### Band gaps for a set of crystals that contain oxygen

The table lists the band gaps of 14 crystals that contain oxygen, calculated with revPBE+D3(BJ) in Quantum ESPRESSO. Before these calculations, the structures were relaxed using PBE. No calculation is needed for the mean atomic mass: the formula gives it. Measured band gaps are usually larger than those from revPBE+D3(BJ).

| crystal | mean atomic mass (u) | band gap (eV) |
|---|---|---|
| In2O3 (R-3c) | 56 | 1.1 |
| K2MgSnO4 (F-43m) | 36 | 2.0 |
| K4I2O (I4/mmm) | 61 | 1.4 |
| Si2N2O (Cmc2_1) | 20 | 5.1 |
| MgSnO3 (R-3) | 38 | 2.7 |
| CdSnO3 (R32) | 56 | 0.5 |
| MgGeO3 (R-3) | 29 | 3.8 |
| Al2O3 (R-3c) | 20 | 6.0 |
| SrCaLi8B4O12 (P2/m) | 16 | 4.8 |
| CdSiO3 (R32) | 38 | 1.6 |
| SnO2 (C2/c) | 50 | 1.1 |
| NaBe2BO3F2 (R32) | 15 | 6.0 |
| SiO2 (C2/c) | 20 | 5.8 |
| MgSb2O6 (P4_2/mnm) | 40 | 1.2 |

Averaged over the 4 crystals that contain tin, the band gap is 1.6 eV, against 3.7 eV for the remainder. Broadly, band gap and mean atomic mass run opposite, so a larger band gap usually means a lower mean atomic mass. K4I2O goes against this: its band gap is larger than that of SnO2 (1.4 eV against 1.1 eV), yet its mean atomic mass is higher (61 u against 50 u). The same holds for Al2O3 relative to SrCaLi8B4O12: with 6.0 eV against 4.8 eV, Al2O3 has the larger band gap, and its mean atomic mass is nevertheless higher, at 20 u against 16 u.